### Calculated volume per atom and effective hole mass of crystals that contain bismuth

Calculations with PBEsol in VASP 6.6.1 gave the volume per atom and effective hole mass of 9 crystals that contain bismuth. The table below shows the results.

```
crystal,structure,volume per atom (Å³),hole mass (mₑ)
Ca12BiSb3P2O3,Fmm2,24.0,0.3
Cs2InBiF6,Fm-3m,22.4,0.3
Li3BiTe3,R3c,27.3,0.6
LiZr2BiSe6,Pmm2,28.5,0.6
Sc2NbPb4BiO12,Pmm2,14.0,0.7
KTiBiO4,P4/nmm,13.8,1.0
BiClO,P4/nmm,18.4,1.0
ScAlBi2O6,R-3,12.1,1.3
RbBiO2,R-3m,18.3,1.7
```

- Among these crystals, the volume per atom is largest for LiZr2BiSe6 and smallest for ScAlBi2O6. The values are 28.5 Å³ and 12.1 Å³.
- The effective hole mass and the volume per atom tend to move in opposite directions. A larger effective hole mass usually goes with a smaller volume per atom.
- Li3BiTe3 and Cs2InBiF6 are an exception. Li3BiTe3 has the larger effective hole mass (0.6 mₑ against 0.3 mₑ). Yet its volume per atom is larger, at 27.3 Å³ against 22.4 Å³.
- LiZr2BiSe6 is another exception. Its effective hole mass of 0.6 mₑ is larger than that of Ca12BiSb3P2O3 (0.3 mₑ), yet its volume per atom of 28.5 Å³ is larger than the 24.0 Å³ of Ca12BiSb3P2O3.
- The table holds 6 crystals that contain oxygen. The mean volume per atom is 16.8 Å³ for these and 26.1 Å³ for the rest.